The following table holds results for 7 barium-doped crystals, namely their maximum atomic spin moment and substitution energy. These were computed with PBEsol in the unnamed plane-wave code.

```
crystal,crystal structure,defect,max. spin moment of an atom (μB),substitution energy (eV)
SrTiO3,I4/mcm,"Ba-doped, cell of 40 atoms",0.27,10.04
Y2O3,Ia-3,"Ba-doped, cell of 40 atoms",0.08,5.27
LaTaO4,Cmc2_1,"Ba-doped, cell of 24 atoms",0.25,3.76
EuCd2As2,P-3m1,"Ba-doped, cell of 30 atoms",6.79,0.14
CsMn2P2,I4/mmm,"Ba-doped, cell of 25 atoms",1.74,-1.08
PaNa3F8,I4/mmm,"Ba-doped, cell of 24 atoms",0.45,-1.45
KPd2O3,R-3m,"Ba-doped, cell of 48 atoms",0.20,-1.67
```

The values in the table do not show any clear tendency linking the substitution energy with the maximum atomic spin moment.

The defects are neutral, and their energies are for atoms exchanged with the pure elements.